Let's start with the table. It has 13 crystals that contain zinc, and the elastic constant C12 and elastic constant C33 for each come from calculations with PET-OMat-S in UPET.

| crystal | C12 (GPa) | C33 (GPa) |
|---|---|---|
| TiZnO3 (R-3) | 152.3 | 224.9 |
| Zn4Ni5Sn (P4/mmm) | 148.2 | 182.3 |
| Zn2Ni3O5 (R-3m) | 132.0 | 288.4 |
| Mn2ZnNi (P4/mmm) | 125.8 | 143.7 |
| ZnGeAsP (R3m) | 57.6 | 111.1 |
| ZnAlGa (R-3m) | 49.5 | 84.0 |
| MgZn3C4N8 (R-3m) | 48.8 | 356.9 |
| Zn8Se3S5 (P3m1) | 46.2 | 122.0 |
| Zn3SeS2 (P3m1) | 42.4 | 122.7 |
| Zn2CdTeS2 (P3m1) | 35.0 | 102.8 |
| ZnTe (R3m) | 30.8 | 83.2 |
| Zn2CdTe3 (P6_3mc) | 29.6 | 77.2 |
| CsZn4AsN2 (P4/mmm) | 24.7 | 71.6 |

Now compare elastic constant C12 with elastic constant C33: crystals with a higher elastic constant C12 mostly have a higher elastic constant C33 too. If you compare Zn4Ni5Sn with MgZn3C4N8, it goes against the trend. Zn4Ni5Sn has the higher elastic constant C12 (148.2 GPa against 48.8 GPa), and still its elastic constant C33 (182.3 GPa) is lower than that of MgZn3C4N8 (356.9 GPa). The elastic constant C33 spans from 71.6 GPa for CsZn4AsN2 up to 356.9 GPa for MgZn3C4N8. Whether all of these crystals can be made is a separate question that calculations of this kind do not answer, since some exist only on paper.